Band gap, Poisson's ratio, bulk modulus and lattice parameter b of crystals of space group Pmn2_1 that contain sulfur

The band gap, Poisson's ratio, bulk modulus and lattice parameter b listed here for 6 crystals of space group Pmn2_1 that contain sulfur are calculated values (PBEsol, the unnamed code).

| crystal | band gap (eV) | Poisson's ratio | bulk modulus (GPa) | b (Å) |
|---|---|---|---|---|
| ZnAg2SnS4 | 0.252 | 0.37 | 64.62 | 7.0326 |
| ZnAg2SiS4 | 1.326 | 0.36 | 71.19 | 6.9062 |
| Li2ZnSiS4 | 2.833 | 0.32 | 47.47 | 6.7809 |
| In2TeS | 0.555 | 0.25 | 28.78 | 4.7233 |
| In2SeS | 0.597 | 0.25 | 31.99 | 4.4647 |
| GaInS2 | 1.325 | 0.21 | 35.23 | 4.4638 |

Crystals with a higher Poisson's ratio tend to have a larger lattice parameter b. ZnAg2SnS4 has the highest Poisson's ratio in the table (0.37), and GaInS2 has the lowest Poisson's ratio (0.21).